# Densities of states near the Fermi level for a set of crystals that contain boron

FLEUR calculations at the LDA level gave the densities of states near the Fermi level of 17 crystals that contain boron shown in the table. The geometries were taken from earlier relaxations with PBEsol. The mean atomic mass is not a result of the calculations. It follows directly from the chemical formula.

```
crystal    structure  mean atomic mass (u)  DOS within 0.2 eV of the Fermi level (states/eV per atom)
NdB6           Pm-3m                  29.9                                                      2.003
MnCr4FeB4       P4/m                  36.2                                                      0.904
Zr2RuB      P6_3/mmc                  73.6                                                      0.852
FeNiB           Ima2                  41.8                                                      0.839
FeB             Pnma                  33.3                                                      0.827
MnFe3B4           Pm                  33.2                                                      0.697
Nb2MnB2       P4/mbm                  52.5                                                      0.583
CrFeB4         P-6m2                  25.2                                                      0.478
YNi2B2C       I4/mmm                  40.0                                                      0.469
NiW2B2          Immm                  89.6                                                      0.308
MgB2          P6/mmm                  15.3                                                      0.235
AgSiB       P6_3/mmc                  48.9                                                      0.149
AgBC        P6_3/mmc                  43.6                                                      0.146
AlInB2Sb4         Cm                  81.3                                                      0.129
YB6            Pm-3m                  22.0                                                      0.121
CrMoB8          C2/m                  23.4                                                      0.107
InBP2            R3m                  46.9                                                      0.098
```

The values show no clear connection between mean atomic mass and density of states near the Fermi level. The density of states near the Fermi level ranges from 0.098 states/eV per atom for InBP2 to 2.003 states/eV per atom for NdB6.